Data set on point defects in crystals that contain gallium, with defect formation energy, maximum shift of a host atom and outward shift of the neighbours

For 12 point defects in crystals that contain gallium, defect formation energy, maximum shift of a host atom and outward shift of the neighbours were calculated with PET-MAD-S 1.6+D3(BJ) in UPET and are given in the table.

| crystal | crystal structure | defect | defect formation energy (eV) | max. shift of a host atom (Å) | mean outward shift of neighbours (Å) |
|---|---|---|---|---|---|
| ScGa3C3 | P6_3/mmc | Ga vacancy (4-fold site), cell of 55 atoms | 3.7 | 0.37 | 0.07 |
| GaAlSb2 | R3m | Ga vacancy, cell of 27 atoms | 2.7 | 0.30 | −0.30 |
| AlGa3SbAs3 | Pm | Sb-on-Ga antisite (next to 4 As), cell of 32 atoms | 2.3 | 0.23 | 0.20 |
| Al2Ga3InN6 | P3m1 | In-on-Ga antisite (site 2 of 3), cell of 36 atoms | 1.4 | 0.16 | 0.16 |
| Ga5In3Te3Se5 | P3m1 | In-on-Ga antisite (site 2 of 5), cell of 48 atoms | −0.1 | 0.15 | 0.15 |
| Ga3In2As5 | R3m | In-on-Ga antisite (site 1 of 3), cell of 30 atoms | 0.1 | 0.15 | 0.13 |
| Sc3AlGa2N6 | C2/m | Sc vacancy (site 2 of 2), cell of 35 atoms | 9.4 | 0.11 | 0.11 |
| Al2Ga2As3P | P-4m2 | Al-on-As antisite (next to 2 Al and 2 Ga), +0.5% biaxial strain in the (001) plane, cell of 32 atoms | 3.6 | 0.09 | 0.06 |
| Ga2In4As3P3 | Cm | Ga-on-As antisite (next to 3 Ga and 1 In), cell of 24 atoms | 2.0 | 0.08 | −0.05 |
| Sc3Al4GaN8 | R-3m | N vacancy (next to 3 Al and 3 Sc), cell of 31 atoms | 4.8 | 0.02 | 0.01 |
| AlGaSbAs | R3m | Al-on-Ga antisite, cell of 28 atoms | −0.2 | 0.01 | 0.00 |
| Al2Ga4As3P3 | P1 | Ga-on-Al antisite (next to 1 As and 3 P), cell of 36 atoms | 0.4 | 0.01 | 0.00 |

Of the crystals listed, the Sc vacancy in Sc3AlGa2N6 had the highest defect formation energy, 9.4 eV, and the Al-on-Ga antisite in AlGaSbAs the lowest defect formation energy, −0.2 eV. The data gave no sign of a clear link between maximum shift of a host atom and defect formation energy.